Consider the 8 crystals of three elements in the table below, whose density and mean nearest-neighbour distance have been obtained from PET-MAD-S 1.6 calculations run in UPET 0.3.1. Only the mean atomic mass does not stem from the calculations, since the formula already determines it.

```
crystal   structure  mean atomic mass (u)  density (g/cm³)  mean nearest-neighbour distance (Å)
Cu2HN           R3m                  35.5              6.2                               1.5107
CdTiO3          R-3                  41.7              5.9                               1.9474
GaAuO2     P6_3/mmc                  74.7             10.3                               2.0215
K3W4O12       Im-3m                  55.0              7.3                               2.0727
ZnGa2Ni       P-3m1                  65.9              6.7                               2.3854
AgSbS3         C2/m                  65.2              4.2                               2.4046
TiAlRu         Amm2                  58.6              6.4                               2.6043
Ga4Bi3Sb      P-43m                 128.4              6.8                               2.7117
```

If we order the crystals by mean atomic mass, the mean nearest-neighbour distance mostly increases along the list, so a higher mean atomic mass tends to come with a larger mean nearest-neighbour distance. One exception is GaAuO2 compared with TiAlRu. Its mean atomic mass of 74.7 u exceeds the 58.6 u of TiAlRu, while its mean nearest-neighbour distance of 2.0215 Å is smaller than the 2.6043 Å of TiAlRu. Of all the crystals in the table, Ga4Bi3Sb has the largest mean nearest-neighbour distance, 2.7117 Å, and Cu2HN the smallest, 1.5107 Å.